## Calculated bulk modulus, Debye temperature and band gap for crystals that contain selenium

The bulk modulus, Debye temperature and band gap given here for 11 crystals that contain selenium were obtained by calculation, using PBEsol as implemented in VASP 6.6.1.

| crystal | structure | bulk modulus (GPa) | elastic Debye temperature (K) | band gap (eV) |
|---|---|---|---|---|
| Mg6SeS5 | P-62m | 75.5 | 486 | 3.147 |
| MgSc4ZnSe8 | F-43m | 64.9 | 258 | 0.422 |
| WSe3 | P6/mmm | 61.6 | 250 | 0.000 |
| Pb2SeSO6 | Pm | 55.4 | 232 | 2.923 |
| Li2SeO4 | Cmcm | 54.4 | 410 | 3.477 |
| Cd5HgSe6 | P31m | 52.0 | 171 | 0.258 |
| Mg3Cd3Se5S | P3m1 | 51.3 | 208 | 1.234 |
| Mg2Hg2Se3S | Fmm2 | 51.2 | 183 | 0.650 |
| MgSe | wurtzite | 48.0 | 238 | 2.524 |
| Cd5Te4Se | I-4m2 | 43.0 | 164 | 0.526 |
| HfSnSe2S2 | C2 | 12.2 | 128 | 0.982 |

Looking at the Debye temperature and the bulk modulus side by side, the two tend to rise together. Not every pair follows the trend. MgSe, whose Debye temperature is higher than that of Cd5HgSe6 (238 K versus 171 K), has a bulk modulus of 48.0 GPa, which is lower than the 52.0 GPa found for Cd5HgSe6. The Debye temperature ranges from 128 K for HfSnSe2S2 to 486 K for Mg6SeS5.